Ionisation energy, minimum direct gap and electron affinity of films that contain titanium

Calculations with HSE06 in VASP 6.6.1 gave the ionisation energy, minimum direct gap and electron affinity of 13 films that contain titanium, which are listed in the table. Relaxed structures were taken from prior PBEsol calculations.

| crystal | crystal structure | film | ionisation energy (eV) | minimum direct gap (eV) | electron affinity (eV) |
|---|---|---|---|---|---|
| TiC(110) | zinc blende | 14.9 Å | 3.915 | 0.922 | 3.100 |
| TiSnS4(110) | Imma | 5.0 Å | 6.553 | 1.601 | 4.952 |
| TiSi3C4(11-20) | P3m1 | 7.8 Å | 5.308 | 1.634 | 3.732 |
| TiGeO4(100) | Cmmm | 9.6 Å | 8.621 | 2.672 | 5.949 |
| TiSiO4(100) | Cmmm | 12.5 Å | 8.709 | 2.774 | 5.936 |
| TiSiN2O(010) | Cc | 11.6 Å | 6.025 | 3.063 | 2.962 |
| BaSrTiO4(100) | I4mm | 9.8 Å | 4.666 | 3.486 | 1.492 |
| Cs2TiCl6(111) | Fm-3m | 11.8 Å | 7.568 | 3.734 | 3.842 |
| KLaTiO4(100) | P4/nmm | 5.7 Å | 5.176 | 4.047 | 1.326 |
| Hf2Ti2SO7(100) | – | 8 Å, S at the surface | 8.219 | 4.311 | 3.907 |
| ZrTiO4(010) | P2/c | 11.0 Å | 6.796 | 4.381 | 2.416 |
| HfTiO4(010) | Pc | 9.4 Å | 8.692 | 4.611 | 4.081 |
| TiO2(100) | P4_2/mnm | 4.6 Å | 9.082 | 4.847 | 4.236 |

TiGeO4(100) came out with the largest electron affinity (5.949 eV), while KLaTiO4(100) had the smallest (1.326 eV). Where the electron affinity was larger, the ionisation energy was mostly higher too. Not every pair followed it. TiSnS4(110) had a larger electron affinity than Hf2Ti2SO7(100) (4.952 eV against 3.907 eV), but an ionisation energy of 6.553 eV, which was lower than the 8.219 eV of Hf2Ti2SO7(100).